For 11 crystals of three elements, I calculated minimum direct gap and effective electron mass with PBE in VASP, and the table collects them. Structures came from an earlier relaxation with PBEsol. Mean atomic mass in the table comes from the formula, not from the calculations.

```
crystal  structure  mean atomic mass (u)  minimum direct gap (eV)  electron mass (mₑ)
Si4GeSn       Imm2                    51                      0.3                0.29
Al6PN5        P31m                    22                      3.2                0.29
Ba2SnO4       Pnma                    65                      2.9                0.40
Sc5InN6       C2/m                    35                      1.0                0.42
TaSbO5        Cmcm                    55                      1.3                0.43
NaHO          Pbcm                    13                      3.5                0.43
Sc3InN4       C2/m                    38                      1.4                0.48
Si2GeO6       C222                    25                      4.5                0.54
K2Na3F5     I4/mmm                    24                      5.9                0.58
K2GeAs2       Ibam                    60                      0.9                1.11
ScAlN2         R3m                    25                      3.2                1.85
```

Crystals with a higher mean atomic mass mostly have a smaller minimum direct gap, though not in every case. Not every crystal follows the trend. For Ba2SnO4 the mean atomic mass is 65 u, higher than the 51 u of Si4GeSn, and still its minimum direct gap (2.9 eV) is larger than that of Si4GeSn (0.3 eV). There is also a mismatch between Si2GeO6 and Al6PN5. With 25 u, Si2GeO6 has a higher mean atomic mass than Al6PN5 at 22 u, and still the minimum direct gap of Si2GeO6, 4.5 eV, is larger than the 3.2 eV found for Al6PN5. Of all entries, K2Na3F5 shows the largest minimum direct gap, 5.9 eV, and Si4GeSn the smallest, 0.3 eV.